Each row of the table belongs to one of 13 point defects in crystals that contain sulfur and shows its maximum atomic spin moment and gap between filled and empty levels, as VASP 6.6.1 calculates them with r2SCAN. PBE+D3(BJ) provides the relaxed crystal structures that these calculations start from.

```json
[
  {"crystal": "WSeS", "crystal structure": "C2/m", "defect": "Bi-doped, cell of 24 atoms", "max. spin moment of an atom (μB)": 0.22, "gap between filled and empty levels (eV)": 0.0},
  {"crystal": "WMoSe2S2", "crystal structure": "P3m1", "defect": "Bi-doped, +1.5% biaxial strain in the (0001) plane, cell of 24 atoms", "max. spin moment of an atom (μB)": 0.22, "gap between filled and empty levels (eV)": 0.0},
  {"crystal": "TiSnSeS3", "crystal structure": "P3m1", "defect": "S vacancy (site 2 of 3), cell of 23 atoms", "max. spin moment of an atom (μB)": 0.56, "gap between filled and empty levels (eV)": 0.0},
  {"crystal": "MoS2", "crystal structure": "P6_3/mmc", "defect": "Bi-doped, cell of 24 atoms", "max. spin moment of an atom (μB)": 0.16, "gap between filled and empty levels (eV)": 0.0},
  {"crystal": "TiSnS4", "crystal structure": "P-3m1", "defect": "N-doped, −0.8% biaxial strain in the (0001) plane, cell of 24 atoms", "max. spin moment of an atom (μB)": 0.29, "gap between filled and empty levels (eV)": 0.0},
  {"crystal": "BiSCl", "crystal structure": "Pnma", "defect": "Cl vacancy, cell of 23 atoms", "max. spin moment of an atom (μB)": 0.15, "gap between filled and empty levels (eV)": 0.0},
  {"crystal": "WMo3Se2S6", "crystal structure": "P3m1", "defect": "Mo vacancy (site 3 of 3), cell of 35 atoms", "max. spin moment of an atom (μB)": 0.01, "gap between filled and empty levels (eV)": 0.0},
  {"crystal": "WMoSeS3", "crystal structure": "P3m1", "defect": "Fe-doped, cell of 24 atoms", "max. spin moment of an atom (μB)": 2.31, "gap between filled and empty levels (eV)": 0.1},
  {"crystal": "SbSI", "crystal structure": "Pnma", "defect": "Te-doped, cell of 24 atoms", "max. spin moment of an atom (μB)": 0.41, "gap between filled and empty levels (eV)": 0.3},
  {"crystal": "VSn4Se5S5", "crystal structure": "Cm", "defect": "10% Cl", "max. spin moment of an atom (μB)": 1.71, "gap between filled and empty levels (eV)": 0.3},
  {"crystal": "ZrSnS4", "crystal structure": "P2/m", "defect": "6.25% P", "max. spin moment of an atom (μB)": 0.32, "gap between filled and empty levels (eV)": 0.3},
  {"crystal": "NbSeSBr2", "crystal structure": "C2/m", "defect": "Sb-doped, cell of 30 atoms", "max. spin moment of an atom (μB)": 0.44, "gap between filled and empty levels (eV)": 0.5},
  {"crystal": "PtSn2S6", "crystal structure": "P-3m1", "defect": "N-doped, cell of 36 atoms", "max. spin moment of an atom (μB)": 0.62, "gap between filled and empty levels (eV)": 0.8}
]
```

Of all entries, Fe-doped WMoSeS3 has the largest maximum atomic spin moment, at 2.31 μB, and the Mo vacancy in WMo3Se2S6 the smallest maximum atomic spin moment, at 0.01 μB. Crystals with a larger gap between filled and empty levels mostly have a larger maximum atomic spin moment as well. The tendency does not hold for Sb-doped NbSeSBr2 and Fe-doped WMoSeS3. Although Sb-doped NbSeSBr2 has a larger gap between filled and empty levels (0.5 eV against 0.1 eV), its maximum atomic spin moment is smaller than that of Fe-doped WMoSeS3 (0.44 μB against 2.31 μB).